Point defects in crystals that contain antimony compared by change in volume per atom and distance to the site's neighbours

For 9 point defects in crystals that contain antimony, the change in volume per atom and distance to the site's neighbours given here were calculated with PBEsol, using the unnamed code.

<table>
<tr><th>crystal</th><th>crystal structure</th><th>defect</th><th>change in volume (%)</th><th>mean distance to neighbours (Å)</th></tr>
<tr><td>KCdSb</td><td>P4/nmm</td><td>S-doped, cell of 24 atoms</td><td>−0.6</td><td>2.8362</td></tr>
<tr><td>La2AgAuSb4</td><td>P-4m2</td><td>In-doped, cell of 32 atoms</td><td>0.5</td><td>3.1914</td></tr>
<tr><td>GaSb</td><td>zinc blende</td><td>12.5% Ag</td><td>0.1</td><td>2.6468</td></tr>
<tr><td>GaCdSbSe</td><td>R3m</td><td>25% Ag</td><td>−1.6</td><td>2.6160</td></tr>
<tr><td>Ge2BiSb3Te8</td><td>P1</td><td>In-doped, cell of 28 atoms</td><td>0.9</td><td>3.0071</td></tr>
<tr><td>Ni3Cu3Sb2</td><td>P-4m2</td><td>12.5% Si</td><td>−1.9</td><td>2.5387</td></tr>
<tr><td>NaCdSb</td><td>Pnma</td><td>In-doped, cell of 24 atoms</td><td>0.6</td><td>2.9252</td></tr>
<tr><td>Al4Ga2Sb3As2P</td><td>Pm</td><td>Si-doped, cell of 24 atoms</td><td>−0.1</td><td>2.4844</td></tr>
<tr><td>Ga3SbAs2</td><td>P3m1</td><td>25% Ge</td><td>−1.8</td><td>2.4989</td></tr>
</table>

The distance to the site's neighbours ranges from 2.4844 Å for Si-doped Al4Ga2Sb3As2P to 3.1914 Å for In-doped La2AgAuSb4. Taken as a whole, the data suggest that a larger change in volume per atom is usually accompanied by a larger distance to the site's neighbours. An exception is Si-doped Al4Ga2Sb3As2P compared with GaCdSbSe with 25% Ag: its change in volume per atom is larger, −0.1 % against −1.6 %, yet its distance to the site's neighbours, 2.4844 Å, is smaller than the 2.6160 Å of GaCdSbSe with 25% Ag. For the subset of 4 crystals that contain gallium, the average distance to the site's neighbours amounts to 2.5615 Å, whereas the other crystals give an average of 2.8997 Å.